## Point defects in crystals that contain thorium, computed distance to the site's neighbours, density of states near the Fermi level and change in volume per atom

This table covers 9 point defects in crystals that contain thorium. The columns give distance to the site's neighbours, density of states near the Fermi level and change in volume per atom, calculated with r2SCAN in the unnamed plane-wave code.

| crystal | crystal structure | defect | mean distance to neighbours (Å) | DOS within 0.4 eV of the Fermi level (states/eV per atom) | change in volume (%) |
|---|---|---|---|---|---|
| Th3Na | Cu3Au type | Zr-doped, cell of 32 atoms | 3.483 | 1.37 | −0.431 |
| ThCu2 | P6/mmm | 4.17% Co | 2.546 | 0.67 | −0.289 |
| ThAlRh | P-62m | Co-doped, cell of 27 atoms | 2.711 | 0.61 | −0.790 |
| ThSi2 | I4_1/amd | 25% La | 3.192 | 0.59 | 1.270 |
| Th3Tl5 | Cmcm | Sn-doped, cell of 32 atoms | 3.305 | 0.57 | −0.140 |
| ThInNi | P-62m | 11.1% Pt | 3.006 | 0.55 | 1.171 |
| ThNi2Ge2 | I4/mmm | Sb-doped, +0.75% biaxial strain in the (001) plane, cell of 25 atoms | 2.607 | 0.55 | 1.411 |
| ThNi2P2 | P4/nmm | 25% Ba | 3.192 | 0.38 | 2.583 |
| ThSc3As4 | Pm-3m | 25% Sn | 2.887 | 0.25 | 5.114 |

The density of states near the Fermi level is highest for Zr-doped Th3Na (1.37 states/eV per atom) and lowest for ThSc3As4 with 25% Sn (0.25 states/eV per atom). Where the density of states near the Fermi level is higher, the change in volume per atom is mostly smaller. Zr-doped Th3Na and Co-doped ThAlRh break the trend. The density of states near the Fermi level is higher for Zr-doped Th3Na (1.37 states/eV per atom) than for Co-doped ThAlRh (0.61 states/eV per atom). The change in volume per atom is larger for Zr-doped Th3Na (−0.431 %) than for Co-doped ThAlRh (−0.790 %).